Values of transverse speed of sound and longitudinal speed of sound were computed with MACE-MPA-0 in MACE for 10 crystals of space group Pm that contain silicon. They are listed below.

```
crystal        transverse speed of sound (km/s)  longitudinal speed of sound (km/s)
SiGeSn2                                   2.003                               3.971
MgCdCu4Si2Se8                             2.022                               4.131
NiPtSi                                    2.062                               4.597
NiPt3Si3Ge                                2.429                               4.809
Hf2TaNiSi4                                2.508                               5.052
Mn2Cu4SiGeS8                              2.531                               5.180
HfTi2IrSi4                                2.621                               5.089
Ti3IrSi4                                  3.072                               5.869
ZrTaSi2                                   3.491                               6.085
Ti7IrSi8                                  3.691                               6.724
```

A higher longitudinal speed of sound usually goes together with a higher transverse speed of sound in this table. The trend is broken by Mn2Cu4SiGeS8 and HfTi2IrSi4. With 5.180 km/s, Mn2Cu4SiGeS8 has a higher longitudinal speed of sound than HfTi2IrSi4 with 5.089 km/s, but the transverse speed of sound of Mn2Cu4SiGeS8 (2.531 km/s) is lower than that of HfTi2IrSi4 (2.621 km/s). The transverse speed of sound is highest for Ti7IrSi8 (3.691 km/s) and lowest for SiGeSn2 (2.003 km/s). The 3 crystals that contain titanium have a mean transverse speed of sound of 3.128 km/s. For the others, the mean is 2.435 km/s.